Crystals that contain boron, linear thermal expansion coefficient at 300 K and elastic constant C13

This table lists the linear thermal expansion coefficient at 300 K and elastic constant C13 of 9 crystals that contain boron, which I calculated with PBEsol in VASP.

| crystal | structure | linear thermal expansion at 300 K (×10⁻⁶/K) | C13 (GPa) |
|---|---|---|---|
| Hf3AlB8 | P6/mmm | 5.8 | 116.74 |
| LuCo3B2 | P6/mmm | 7.4 | 175.49 |
| Hf3NbB8 | P6/mmm | 5.0 | 155.83 |
| YSc3B8 | P6/mmm | 5.8 | 78.96 |
| Y3ScB8 | P6/mmm | 6.0 | 86.87 |
| AlBSbP | P3m1 | 3.6 | 33.87 |
| CrB | I4_1/amd | 5.5 | 161.51 |
| ScHf3B8 | P6/mmm | 4.8 | 112.39 |
| BPO4 | I-4 | 7.3 | 42.92 |

The elastic constant C13 and the linear thermal expansion coefficient at 300 K do not follow each other in any clear way here. The elastic constant C13 is highest for LuCo3B2, at 175.49 GPa, and lowest for AlBSbP, at 33.87 GPa.